# A worked example: ionisation energy, electron affinity and minimum direct gap in films with (11-20) faces

Here we look at 8 films with (11-20) faces. For each one, the ionisation energy, electron affinity and minimum direct gap were computed with HSE06@PBE, using GPAW 26.7.0, and the results are collected in the table. The geometry of each crystal comes from an earlier relaxation with LDA, a separate method.

| crystal | crystal structure | film | ionisation energy (eV) | electron affinity (eV) | minimum direct gap (eV) |
|---|---|---|---|---|---|
| Li3Sb(11-20) | P6_3/mmc | 4.6 Å | 3.744 | 2.384 | 1.360 |
| HfSiC2(11-20) | P3m1 | 5.0 Å | 3.984 | 2.826 | 1.351 |
| Ga2AsP(11-20) | R3m | 7.8 Å | 5.494 | 3.809 | 2.315 |
| GaInN2(11-20) | – | 8 Å, In at the surface | 6.066 | 4.287 | 1.779 |
| Al2AsP(11-20) | P3m1 | 3.9 Å | 6.301 | 3.433 | 3.030 |
| LiGaO2(11-20) | R-3m | 4.3 Å | 6.755 | 3.024 | 3.799 |
| Na2BrCl(11-20) | R-3m | 11.9 Å | 6.934 | 1.677 | 5.257 |
| MgSiO3(11-20) | R-3 | 9.4 Å | 8.051 | 2.463 | 5.588 |

In this table, ionisation energy and minimum direct gap tend to move in the same direction, with a higher ionisation energy in most cases pairing with a larger minimum direct gap. Not every pair follows this rule. HfSiC2(11-20) has a higher ionisation energy than Li3Sb(11-20) (3.984 eV against 3.744 eV), yet its minimum direct gap is smaller: 1.351 eV against 1.360 eV. Of all the crystals listed, MgSiO3(11-20) has the largest minimum direct gap and HfSiC2(11-20) the smallest minimum direct gap, with 5.588 eV and 1.351 eV.